For 16 crystals of space group I-4m2 the calculated volume per atom, density and lattice thermal conductivity at 300 K are given below. The calculations used PBEsol and were run in VASP 6.6.1. Unlike the other columns, the mean atomic mass is taken from the formula rather than calculated.

| crystal | volume per atom (Å³) | mean atomic mass (u) | density (g/cm³) | lattice thermal conductivity at 300 K (W/(m K)) |
|---|---|---|---|---|
| Al2In3Sb5 | 32.4 | 101 | 5.16 | 8.7 |
| Cd3Te2Se | 32.1 | 112 | 5.78 | 4.3 |
| AlGa2In2Sb5 | 31.1 | 100 | 5.37 | 10.8 |
| KLiZnTe2 | 27.7 | 73 | 4.40 | 1.1 |
| Cd2HgS3 | 25.0 | 87 | 5.76 | 2.1 |
| Mg2Zn2CdSe5 | 25.0 | 69 | 4.56 | 6.6 |
| Ga3In2As5 | 24.8 | 81 | 5.44 | 14.7 |
| Ga3SbAs2 | 24.6 | 80 | 5.41 | 20.1 |
| MgCd2S3 | 24.0 | 58 | 3.98 | 9.0 |
| Mg3SeS2 | 23.7 | 36 | 2.52 | 12.9 |
| MgZn2Se2S | 22.4 | 58 | 4.25 | 11.1 |
| Al3As2P | 22.1 | 44 | 3.28 | 44.1 |
| MgZn2SeS2 | 21.4 | 50 | 3.86 | 12.2 |
| In2BP3 | 20.1 | 56 | 4.60 | 11.6 |
| Ga2BAs3 | 19.4 | 63 | 5.35 | 28.6 |
| TiSiO4 | 10.1 | 23 | 3.85 | 23.5 |

The highest lattice thermal conductivity at 300 K in the table belongs to Al3As2P (44.1 W/(m K)), the lowest to KLiZnTe2 (1.1 W/(m K)). In most pairs of crystals, the one with the higher lattice thermal conductivity at 300 K has the smaller volume per atom. For Ga3In2As5 and MgZn2Se2S the order is different: Ga3In2As5 has the higher lattice thermal conductivity at 300 K (14.7 W/(m K) versus 11.1 W/(m K)), while its volume per atom (24.8 Å³) is larger than that of MgZn2Se2S (22.4 Å³). A further exception is Ga3SbAs2 compared with In2BP3. Although Ga3SbAs2 has a higher lattice thermal conductivity at 300 K (20.1 W/(m K) versus 11.6 W/(m K)), its volume per atom of 24.6 Å³ is larger than the 20.1 Å³ found for In2BP3. Averaged over the 4 crystals that contain arsenic, the lattice thermal conductivity at 300 K is 26.9 W/(m K). For the rest it is 9.5 W/(m K).

These results say nothing about whether every one of these crystals can actually be made, and some are known only from calculations.